For this exercise we computed the band gap, lattice parameter c, volume per atom and density of 8 crystals of space group R-3c that contain sulfur with PBE, using VASP, and collected the results in the following table.

```
crystal  band gap (eV)  c (Å)  volume per atom (Å³)  density (g/cm³)
SO3              1.505  11.48                 8.098              4.1
Fe2S3            0.000  14.00                13.761              5.0
Mn2S3            0.000  15.90                15.005              4.6
Rh2S3            0.449  15.87                16.504              6.1
Al2S3            2.443  16.45                17.521              2.8
AlInS3           1.056  16.66                19.800              4.0
LiBiS3           0.000  15.36                23.157              4.5
LuScS3           1.633  17.56                23.756              4.4
```

If you plot the density against the band gap, most points follow a falling trend, so a larger band gap usually means a lower density. Not every pair follows the trend. Compare Rh2S3 and Mn2S3: the band gap is 0.449 eV for Rh2S3 and 0.000 eV for Mn2S3, while the density is 6.1 g/cm³ and 4.6 g/cm³, so here the density is higher for the crystal whose band gap is larger.

With PBE, volumes tend to come out slightly larger than measured, so the resulting densities are slightly too low.